## The density of states near the Fermi level and mean nearest-neighbour distance of crystals of space group Imm2

The 12 crystals of space group Imm2 in the table below are compared by their density of states near the Fermi level and mean nearest-neighbour distance. Every entry is a calculated value, obtained with PBEsol as implemented in SIESTA 5.4.2.

<table>
<tr><th>crystal</th><th>DOS within 0.2 eV of the Fermi level (states/eV per atom)</th><th>mean nearest-neighbour distance (Å)</th></tr>
<tr><td>WMo3N2</td><td>0.537</td><td>2.10</td></tr>
<tr><td>ZnCdSnO3</td><td>0.115</td><td>2.12</td></tr>
<tr><td>TiTaNbN3</td><td>0.411</td><td>2.14</td></tr>
<tr><td>NiSi2P3</td><td>0.238</td><td>2.21</td></tr>
<tr><td>Nb2CN</td><td>0.427</td><td>2.22</td></tr>
<tr><td>Al2InAs2N</td><td>0.062</td><td>2.27</td></tr>
<tr><td>VCrP2</td><td>0.596</td><td>2.33</td></tr>
<tr><td>Si3Ge4Sn2C</td><td>0.102</td><td>2.37</td></tr>
<tr><td>VMoP2</td><td>0.519</td><td>2.40</td></tr>
<tr><td>Si4Ge3Sn3</td><td>0.069</td><td>2.50</td></tr>
<tr><td>CaZn2Si2</td><td>0.236</td><td>2.57</td></tr>
<tr><td>BaAl2In2</td><td>0.268</td><td>2.91</td></tr>
</table>

In this table, the density of states near the Fermi level and the mean nearest-neighbour distance show no clear relation to each other. Of all the entries, BaAl2In2 shows the largest mean nearest-neighbour distance and WMo3N2 the smallest: 2.91 Å against 2.10 Å.